Below are 11 crystals that contain tin with their minimum direct gaps. The values come from LDA calculations in GPAW. All structures were first relaxed using PBE+D3(BJ). The mean atomic mass is fixed by the formula and is not an output of the calculations.

| crystal | structure | minimum direct gap (eV) | mean atomic mass (u) |
|---|---|---|---|
| ZnSnO2 | P4/nmm | 1.465 | 54.02 |
| MgSn3O4 | Amm2 | 1.951 | 55.55 |
| ZrSn3SeS7 | P3m1 | 0.985 | 62.56 |
| Sn3Se5S | R3 | 0.689 | 87.01 |
| SnSeS | I2_12_12_1 | 1.137 | 76.58 |
| ZnSnO2 | P4mm | 1.769 | 54.02 |
| HfSn4S10 | P-3m1 | 1.447 | 64.93 |
| PtSnSe2S2 | Pm | 0.460 | 89.31 |
| GeSnBi4Te8 | Cm | 0.234 | 146.29 |
| SnPbP2 | R3m | 0.558 | 96.96 |
| SnSe2 | CdI2 type | 0.616 | 92.22 |

Crystals with a larger minimum direct gap mostly have a lower mean atomic mass. MgSn3O4 and ZnSnO2 (P4/nmm) go against this: MgSn3O4 has the larger minimum direct gap (1.951 eV against 1.465 eV), yet its mean atomic mass is higher (55.55 u against 54.02 u). Calculations of this kind do not show whether all of these crystals can be made, and some exist only on paper.